Computed volume per atom, density and formation energy for crystals of space group Pm-3m

For 12 crystals of space group Pm-3m, the table gives the volume per atom, density and formation energy as calculated with PBEsol in ABINIT 10.8.3. Only the mean atomic mass is taken directly from the formula.

| crystal | volume per atom (Å³) | density (g/cm³) | formation energy (eV/atom) | mean atomic mass (u) |
|---|---|---|---|---|
| Hf3AlC | 17.311 | 11.02 | -0.52 | 115 |
| Rb3AuO | 32.749 | 4.76 | -0.62 | 94 |
| K3AuO | 28.054 | 3.91 | -0.68 | 66 |
| Na3AuO | 18.776 | 4.99 | -0.76 | 56 |
| La3InN | 25.962 | 6.98 | -0.95 | 109 |
| Ti3AlN | 13.645 | 4.49 | -1.06 | 37 |
| La3ZrO | 24.994 | 6.96 | -1.10 | 105 |
| Li3AuO | 11.898 | 6.53 | -1.17 | 47 |
| Hf4C3N | 12.029 | 13.18 | -1.31 | 96 |
| Li8S3O | 13.174 | 1.76 | -1.41 | 14 |
| La3SnO | 24.810 | 7.38 | -1.61 | 110 |
| Mg3ZnO4 | 9.475 | 4.43 | -2.42 | 25 |

A higher mean atomic mass mostly goes with a higher density. The tendency does not hold for Rb3AuO and Li3AuO: the mean atomic mass of Rb3AuO is higher (94 u against 47 u), but its density, 4.76 g/cm³, is lower than that of Li3AuO, 6.53 g/cm³.

With a volume per atom of 32.749 Å³ against 11.898 Å³, the atoms of Rb3AuO occupy more room than those of Li3AuO, and this more than offsets their greater mass, making Rb3AuO the less dense crystal. The mean density is 5.09 g/cm³ for the 8 crystals that contain oxygen and 8.92 g/cm³ for all others. Of the crystals listed, Hf4C3N has the highest density, at 13.18 g/cm³, and Li8S3O the lowest density, at 1.76 g/cm³.